Table of work function, density of states near the Fermi level and surface energy for films that contain titanium

This memo reports work function, density of states near the Fermi level and surface energy for 16 films that contain titanium. All values come from PBEsol calculations in VASP.

```
crystal	crystal structure	film	work function (eV)	DOS within 0.2 eV of the Fermi level (states/eV per atom)	surface energy (J/m²)
TiWO4(010)	Cmmm	6.9 Å	5.2	0.72	0.86
HfTi2N2O(110)	I4mm	8.7 Å	2.4	0.50	1.34
TiIn(110)	P4/mmm	8.4 Å	4.1	1.24	1.40
Ti2SiGe3(100)	C2	8.6 Å	4.3	0.52	1.65
TiTaC2(110)	P4/mmm	6.6 Å	3.7	0.25	1.77
TiH2(110)	fluorite	9.3 Å	3.2	0.56	1.91
TiSi(010)	Pnma	7.2 Å	4.0	0.69	2.19
ZrHfTi2N2(100)	Cmmm	3.5 Å	3.8	0.76	2.25
TiSi2(100)	Fddd	5.9 Å	4.0	0.71	2.39
TiW(010)	Cmmm	9.0 Å	4.8	1.42	2.68
TiRu2(001)	I4_1/amd	11.7 Å	4.7	1.35	2.70
Ti5MoN6(100)	C2/m	8.9 Å	3.5	0.48	2.79
TiRh2W(110)	P4/mmm	9.8 Å	4.4	1.08	2.85
Ti2O(10-10)	CdI2 type	12.8 Å	3.7	1.03	2.87
HfTi2N3(10-10)	P-3m1	5.3 Å	4.1	0.53	3.00
ZrTi2CN2(11-20)	P3m1	6.2 Å	3.4	0.46	3.03
```

The work function and the density of states near the Fermi level mostly increase together across the table. The trend fails for Ti2SiGe3(100) against Ti2O(10-10): Ti2SiGe3(100) leads in work function (4.3 eV against 3.7 eV), but its density of states near the Fermi level is lower (0.52 states/eV per atom against 1.03 states/eV per atom). The work function ranges from 2.4 eV for HfTi2N2O(110) up to 5.2 eV for TiWO4(010). The 3 crystals that contain tungsten have a mean work function of 4.8 eV, the others 3.8 eV.